For 6 crystals that contain potassium, the elastic constant C12, elastic constant C13 and band gap were calculated with PBE, using GPAW 26.7.0, and are given below.

| crystal | structure | C12 (GPa) | C13 (GPa) | band gap (eV) |
|---|---|---|---|---|
| K2TiF6 | P-3m1 | 19.37 | 14.4 | 4.8 |
| K2HCl | R-3m | 9.31 | 9.5 | 3.7 |
| KNaHI | P4mm | 4.88 | 5.4 | 3.5 |
| K2Si2Pb2O7 | P-3 | 37.67 | 13.1 | 3.1 |
| K2Ca2BiAs | P4mm | 3.77 | 13.3 | 1.0 |
| K2Na2PBr | P4mm | 0.83 | 11.3 | 0.2 |

Where the elastic constant C12 was higher, the band gap was usually larger too. The tendency did not hold for K2Si2Pb2O7 and K2HCl. K2Si2Pb2O7 had an elastic constant C12 of 37.67 GPa and a band gap of 3.1 eV, while K2HCl had 9.31 GPa and 3.7 eV, so the higher elastic constant C12 came with the smaller band gap.